Transverse speed of sound and Poisson's ratio of crystals that contain titanium

The table below lists the transverse speed of sound and Poisson's ratio of 13 crystals that contain titanium, and every value in it was calculated with EAM in LAMMPS 22 Jul 2025.

| crystal | transverse speed of sound (km/s) | Poisson's ratio |
|---|---|---|
| TiAgPt2 (P4/mmm) | 1.8 | 0.39 |
| TiAg3 (Imm2) | 1.9 | 0.36 |
| TiAl2Ag (R3m) | 2.2 | 0.37 |
| TiTaAlMo (F-43m) | 2.2 | 0.36 |
| TiAlCu2 (P4/mmm) | 2.3 | 0.34 |
| Ti4Al7Pt (Pmmm) | 2.3 | 0.34 |
| TiCu4Pt (F-43m) | 2.5 | 0.32 |
| Ti2Al3 (R-3m) | 2.5 | 0.36 |
| TiTa2W3 (P2/m) | 2.5 | 0.31 |
| TiW4 (R-3m) | 2.8 | 0.28 |
| TiTaMo2 (P2/m) | 2.8 | 0.31 |
| TiTaMo2 (P4mm) | 2.8 | 0.31 |
| TiFe2Mo (P4/mmm) | 3.1 | 0.30 |

As a rule of thumb for this table, a higher Poisson's ratio mostly comes with a lower transverse speed of sound, even if not every pair of crystals follows it. We should not expect the rule to hold for every pair. For Ti2Al3 and TiAlCu2, the Poisson's ratio values are 0.36 and 0.34, so Ti2Al3 has the higher one, but the transverse speed of sound values are 2.5 km/s and 2.3 km/s, and the transverse speed of sound of Ti2Al3 is higher. Of all the crystals listed, TiAgPt2 has the highest Poisson's ratio (0.39) and TiW4 the lowest (0.28).